**Crystals of space group Fm-3m compared by Young's modulus and elastic constant C44**

The Young's modulus and elastic constant C44 of 13 crystals of space group Fm-3m were calculated with SevenNet-l3i5, using SevenNet 0.13.0, and are collected in the table. The mean atomic mass column is obtained from the formula, not from the calculations.

```
crystal    mean atomic mass (u)  Young's modulus (GPa)  C44 (GPa)
Y6Al2C                       67                  48.75         22
Y6Al2O                       67                  52.66         28
LiRePb2O6                    70                  64.84         37
AuPt7                       195                 140.57         71
NaNb2BiO6                    51                 145.97         29
Ba2ScZrO6                    51                 166.27         57
Ba2ScHfO6                    59                 175.85         62
NaHf2BiO6                    68                 195.25         52
NbAlPb2O6                    63                 203.37         90
SrHf2PbO6                    75                 227.04         72
Ca2TiMnO6                    28                 229.54         88
Ca2NbAlO6                    30                 234.09         92
LaScAl2O6                    33                 288.49        133
```

On the whole, the elastic constant C44 is higher where the Young's modulus is higher. Compare NaHf2BiO6 with AuPt7: the Young's modulus is 195.25 GPa and 140.57 GPa respectively, so NaHf2BiO6 has the higher Young's modulus, yet its elastic constant C44 is lower (52 GPa against 71 GPa). Of all the entries, LaScAl2O6 has the highest elastic constant C44, at 133 GPa. The lowest is that of Y6Al2C, at 22 GPa.